The 8 films that contain titanium in the table below are compared by their ionisation energy, electron affinity and band gap, which were computed with VASP at the LAK level. For the structures, I used geometries that had been relaxed earlier with PBEsol.

| crystal | crystal structure | film | ionisation energy (eV) | electron affinity (eV) | band gap (eV) |
|---|---|---|---|---|---|
| ZrTiO4(010) | P2/c | 5.1 Å | 8.5 | 4.2 | 4.3 |
| MgTiBi2O6(11-20) | R-3 | 11.3 Å | 5.9 | 3.5 | 2.4 |
| Ti5Se2O8(001) | – | 12 Å, Se at the surface | 6.4 | 5.6 | 0.8 |
| TiGe2O6(001) | C2 | 17.3 Å | 8.8 | 4.4 | 4.3 |
| TiC(110) | zinc blende | 11.6 Å | 3.7 | 3.3 | 0.4 |
| TiO2(101) | – | 10 Å, O at the surface | 7.2 | 4.5 | 2.6 |
| TiSiO4(100) | Cmmm | 12.5 Å | 8.0 | 6.2 | 1.8 |
| Ti2SeO3(101) | – | 10 Å, Se at the surface | 6.7 | 5.5 | 1.3 |

Crystals with a larger band gap tend to have a higher ionisation energy as well, although this is a general tendency and not a strict rule. Not all crystals fit this pattern, as the case of MgTiBi2O6(11-20) and Ti2SeO3(101) shows: the band gap of MgTiBi2O6(11-20) is larger (2.4 eV against 1.3 eV), while its ionisation energy is lower (5.9 eV against 6.7 eV).